Calculated density, mean nearest-neighbour distance and formation energy for crystals that contain molybdenum

This table collects calculated density, mean nearest-neighbour distance and formation energy for 15 crystals that contain molybdenum. The method throughout is PET-MAD-S 1.6+D3(BJ), and the program is UPET. Unlike the other columns, the mean atomic mass was not calculated but simply taken from the formula.

```
crystal      structure  density (g/cm³)  mean nearest-neighbour distance (Å)  formation energy (eV/atom)  mean atomic mass (u)
Li2Mo6P3Cl3         Pm             4.96                                 2.51                       -0.53                    56
Mo2SeS3           C2/m             5.46                                 2.42                       -0.99                    61
Mo2SeS3         P2_1/m             5.48                                 2.42                       -0.99                    61
Mo2SeS3          P-3m1             5.49                                 2.43                       -0.98                    61
Mo2SeS3          P-6m2             5.50                                 2.43                       -0.99                    61
Mo2SeS3           Pmm2             5.50                                 2.42                       -0.99                    61
Mo2TeS3         P2_1/m             5.76                                 2.45                       -0.85                    69
WMo2S6              Cm             5.89                                 2.40                       -1.05                    63
WMoS4             Pmma             6.32                                 2.40                       -1.04                    68
Mo2Se3S           P2/m             6.37                                 2.46                       -0.83                    77
MgMoN2        P6_3/mmc             6.48                                 2.12                       -1.17                    37
MoAsBr             R3m             6.76                                 2.56                       -0.36                    84
W2MoSi6           C222             8.94                                 2.54                       -0.37                    70
W2MoSi4Ge2          C2             9.80                                 2.55                       -0.20                    80
W2MoSi3Ge3          C2            10.20                                 2.58                       -0.14                    85
```

Of the crystals listed, W2MoSi3Ge3 has the highest formation energy, at -0.14 eV/atom, and MgMoN2 has the lowest formation energy, at -1.17 eV/atom. The formation energy and the mean nearest-neighbour distance tend to go together here. Where the formation energy is higher, the mean nearest-neighbour distance is mostly larger as well. One exception is W2MoSi4Ge2. Its formation energy is higher than that of MoAsBr (-0.20 eV/atom against -0.36 eV/atom), yet its mean nearest-neighbour distance is smaller (2.55 Å against 2.56 Å). A mean formation energy of -0.24 eV/atom is found for the 3 crystals that contain silicon, against -0.90 eV/atom for all other crystals in the table.